Crystals of two elements: computed Fermi velocity and maximum atomic spin moment

The table summarizes the Fermi velocity and maximum atomic spin moment computed for 12 crystals of two elements, using the PBE method as implemented in CP2K. The mean atomic mass is not a calculated result but follows directly from the chemical formula.

| crystal | structure | mean atomic mass (u) | mean Fermi velocity (×10⁵ m/s) | max. spin moment of an atom (μB) |
|---|---|---|---|---|
| FePt | P4/mmm | 125.5 | 4.96 | 3.15 |
| Mn2Pt | Immm | 101.7 | 3.46 | 3.96 |
| MnCd | CsCl type | 83.7 | 4.77 | 4.15 |
| NiPd | R-3m | 82.6 | 2.90 | 0.90 |
| NiPd | C2/m | 82.6 | 2.40 | 0.91 |
| FePd | P4/mmm | 81.1 | 4.44 | 3.12 |
| MnPd | CsCl type | 80.7 | 6.58 | 4.34 |
| FeGe | NiAs type | 64.2 | 3.64 | 1.91 |
| NiCu | C2/m | 61.1 | 2.43 | 0.28 |
| MnNi | P4/mmm | 56.8 | 3.60 | 3.82 |
| CrSi | CsCl type | 40.0 | 3.05 | 1.80 |
| FeB | Cmcm | 33.3 | 3.09 | 1.61 |

As a general tendency, crystals whose maximum atomic spin moment is larger also have a higher Fermi velocity. This tendency is not followed by Mn2Pt and FePd. Although the maximum atomic spin moment of Mn2Pt is larger (3.96 μB against 3.12 μB), its Fermi velocity of 3.46 ×10⁵ m/s is lower than the 4.44 ×10⁵ m/s of FePd. With 4.34 μB, the maximum atomic spin moment of MnPd is the largest in the set. The smallest maximum atomic spin moment, 0.28 μB, is calculated for NiCu. For the 4 crystals that contain manganese, the maximum atomic spin moment averages 4.07 μB, against 1.71 μB for all other entries.